Calculations with PBEsol+U in the unnamed code were carried out for 6 crystals that contain titanium. The table gives the resulting transverse speed of sound, longitudinal speed of sound, shear modulus and Poisson's ratio.

```
crystal,transverse speed of sound (km/s),longitudinal speed of sound (km/s),shear modulus (GPa),Poisson's ratio
TiSiO4 (F-43m),3.701,8.945,25.6,0.397
ZrHfTiGeO8 (P2),3.017,6.668,52.1,0.371
HfTiPb2O6 (P4mm),2.260,4.528,46.7,0.334
BaSrZrTiO6 (F-43m),4.199,7.308,101.8,0.254
BaSrHfTiO6 (Pmmm),3.881,6.739,104.1,0.252
Ba2ZrTiO6 (P4/mmm),4.119,7.053,105.3,0.241
```

No crystal in the table exceeds the longitudinal speed of sound of TiSiO4, which is 8.945 km/s, and none falls below that of HfTiPb2O6, which is 4.528 km/s. In general, the transverse speed of sound is higher where the longitudinal speed of sound is higher, with some exceptions. One departure from the trend concerns TiSiO4 and Ba2ZrTiO6. With a longitudinal speed of sound of 8.945 km/s, TiSiO4 lies above Ba2ZrTiO6 at 7.053 km/s, but its transverse speed of sound, 3.701 km/s, is lower than that of Ba2ZrTiO6, 4.119 km/s.